Covered here: 10 point defects in crystals that contain oxygen, each with its distance to the site's neighbours, change in volume per atom and maximum gap near the Fermi level as calculated by HSE06 in the unnamed code.

\begin{tabular}{lrrrrr}
\hline
crystal & crystal structure & defect & mean distance to neighbours (Å) & change in volume (\%) & max. gap near the Fermi level (eV) \\
\hline
BaWO4 & I4\_1/a & 6.25\% Se & 2.31 & 6.692 & 4.28 \\
BaTiO3 & Amm2 & 12.5\% Zr & 2.09 & 1.533 & 3.92 \\
GeO2 & P4\_2/mnm & Ta-doped, cell of 48 atoms & 1.98 & 2.454 & 3.67 \\
CuScO2 & P6\_3/mmc & S-doped, cell of 32 atoms & 2.11 & 1.893 & 3.26 \\
InGaZnO4 & R3m & Fe-doped, cell of 49 atoms & 1.96 & 0.262 & 2.77 \\
CaGe2O5 & Pbam & Se-doped, cell of 32 atoms & 2.30 & 6.144 & 2.63 \\
LuVO4 & I4\_1/a & 12.5\% Se & 2.27 & 16.330 & 2.48 \\
NbGaO4 & C2/m & Pb-doped, cell of 36 atoms & 2.26 & 4.741 & 2.34 \\
HfO2 & P4\_2/nmc & 6.25\% Fe & 1.80 & 1.072 & 2.14 \\
TiO2 & I4\_1/amd & P-doped, cell of 30 atoms & 2.36 & 5.264 & 1.87 \\
\hline
\end{tabular}

As a rule, though not always, the entries with a larger change in volume per atom also show a larger distance to the site's neighbours. LuVO4 with 12.5% Se and P-doped TiO2 run against this tendency: LuVO4 with 12.5% Se has the larger change in volume per atom of the two (16.330 % against 5.264 %), yet its distance to the site's neighbours is smaller (2.27 Å against 2.36 Å). Values of change in volume per atom range from 0.262 % for Fe-doped InGaZnO4 up to 16.330 % for LuVO4 with 12.5% Se.